Calculated density of states near the Fermi level and volume per atom for crystals that contain arsenic

Calculations with PBEsol in VASP were carried out for 9 crystals that contain arsenic. The table lists the resulting density of states near the Fermi level and volume per atom.

\begin{tabular}{lrrr}
\hline
crystal & structure & DOS within 0.2 eV of the Fermi level (states/eV per atom) & volume per atom (Å³) \\
\hline
Al2AsN & P-4m2 & 0.2 & 15.59 \\
Al4As3 & R-3m & 0.3 & 18.62 \\
ScAl2GaAs4 & I4/mmm & 0.4 & 19.01 \\
CaCuAs & P6\_3/mmc & 0.1 & 19.38 \\
RbFe2As2 & I4/mmm & 0.8 & 19.80 \\
Zn3InAs2P & P-6m2 & 0.4 & 20.47 \\
Zn2AsI & R-3m & 0.3 & 21.57 \\
TiAlIn2SbAs3 & Cm & 0.4 & 26.56 \\
Ga3Sb2As & P3m1 & 0.0 & 26.60 \\
\hline
\end{tabular}

Across these crystals, the volume per atom gave no useful indication of the density of states near the Fermi level. TiAlIn2SbAs3 and Ga3Sb2As had nearly the same volume per atom (26.56 Å³ and 26.60 Å³) but clearly different density of states near the Fermi level: 0.4 states/eV per atom against 0.0 states/eV per atom. The volume per atom ranged from 15.59 Å³ for Al2AsN to 26.60 Å³ for Ga3Sb2As.